### The maximum zone-centre phonon frequency without LO shift, mean nearest-neighbour distance and elastic constant C12 of crystals that contain chromium

The following table lists 11 crystals that contain chromium together with their maximum zone-centre phonon frequency without LO shift, mean nearest-neighbour distance and elastic constant C12, values that were obtained from MACE-MPA-0 calculations carried out in MACE 0.3.16.

```json
[
  {"crystal": "Sr2CrMoO8", "structure": "I-4m2", "max. phonon at Γ, no LO shift (cm⁻¹)": 883, "mean nearest-neighbour distance (Å)": 1.877, "C12 (GPa)": 17.2},
  {"crystal": "Cr6IrRuN2", "structure": "P4/mmm", "max. phonon at Γ, no LO shift (cm⁻¹)": 592, "mean nearest-neighbour distance (Å)": 2.047, "C12 (GPa)": 150.4},
  {"crystal": "CrW2", "structure": "P-3m1", "max. phonon at Γ, no LO shift (cm⁻¹)": 178, "mean nearest-neighbour distance (Å)": 2.601, "C12 (GPa)": 262.7},
  {"crystal": "ZnCr4FeS8", "structure": "F-43m", "max. phonon at Γ, no LO shift (cm⁻¹)": 352, "mean nearest-neighbour distance (Å)": 2.348, "C12 (GPa)": 51.5},
  {"crystal": "TaCr3Si4", "structure": "R3", "max. phonon at Γ, no LO shift (cm⁻¹)": 412, "mean nearest-neighbour distance (Å)": 2.388, "C12 (GPa)": 119.7},
  {"crystal": "HfCr2CN2", "structure": "I4/mmm", "max. phonon at Γ, no LO shift (cm⁻¹)": 522, "mean nearest-neighbour distance (Å)": 2.058, "C12 (GPa)": 133.1},
  {"crystal": "CrAgSeS", "structure": "R3m", "max. phonon at Γ, no LO shift (cm⁻¹)": 326, "mean nearest-neighbour distance (Å)": 2.470, "C12 (GPa)": 43.9},
  {"crystal": "CrWN", "structure": "P4/nmm", "max. phonon at Γ, no LO shift (cm⁻¹)": 456, "mean nearest-neighbour distance (Å)": 2.000, "C12 (GPa)": 292.9},
  {"crystal": "Cr3SnP", "structure": "P-42_1m", "max. phonon at Γ, no LO shift (cm⁻¹)": 345, "mean nearest-neighbour distance (Å)": 2.337, "C12 (GPa)": 59.5},
  {"crystal": "TaCr2W2", "structure": "I4/mmm", "max. phonon at Γ, no LO shift (cm⁻¹)": 256, "mean nearest-neighbour distance (Å)": 2.644, "C12 (GPa)": 202.6},
  {"crystal": "CrMoC2", "structure": "P4/mmm", "max. phonon at Γ, no LO shift (cm⁻¹)": 391, "mean nearest-neighbour distance (Å)": 2.111, "C12 (GPa)": 268.1}
]
```

Of all the crystals listed, CrWN shows the highest elastic constant C12 (292.9 GPa), while the lowest elastic constant C12 belongs to Sr2CrMoO8 (17.2 GPa). The maximum zone-centre phonon frequency without LO shift offers little guidance as to the elastic constant C12 here, since the two show no clear connection across the table. The 3 crystals that contain tungsten have a mean elastic constant C12 of 252.7 GPa, while the remaining ones have a mean of 105.4 GPa.